## Crystals with the Heusler structure: calculated lattice parameter a, minimum optical phonon frequency, Poisson's ratio and shear modulus

Here we look at 10 crystals with the Heusler structure. Their lattice parameter a, minimum optical phonon frequency, Poisson's ratio and shear modulus, as listed below, are results of calculations with PET-OMAD-S, performed in UPET 0.3.1.

```
crystal  a (Å)  min. optical phonon at Γ (cm⁻¹)  Poisson's ratio  shear modulus (GPa)
Li2MgTl  6.670                           132.17            0.251                   19
AgPd2Bi  6.557                           102.35            0.414                   23
LuInPd2  6.621                            81.74            0.374                   31
ZrAlCu2  6.170                           128.54            0.362                   39
HfAlCu2  6.138                           132.15            0.356                   43
ZrNi2Sn  6.226                           106.07            0.355                   48
TiAlCu2  5.957                           132.21            0.330                   50
ZrZnIr2  6.264                           147.73            0.353                   69
TaWMo2   6.333                           161.01            0.335                   94
V2RuW    6.017                           208.71            0.294                  119
```

The shear modulus ranges from 19 GPa for Li2MgTl to 119 GPa for V2RuW. When we compare minimum optical phonon frequency and shear modulus, we find that the two tend to rise together: a higher minimum optical phonon frequency mostly goes with a higher shear modulus. Not every crystal fits this picture. For Li2MgTl the minimum optical phonon frequency is 132.17 cm⁻¹, which is higher than the 106.07 cm⁻¹ of ZrNi2Sn, but for ZrNi2Sn the shear modulus is 48 GPa, and that of Li2MgTl, 19 GPa, is lower. As we go down the group in the series TiAlCu2 50 GPa, ZrAlCu2 39 GPa, HfAlCu2 43 GPa, the shear modulus does not follow a steady trend.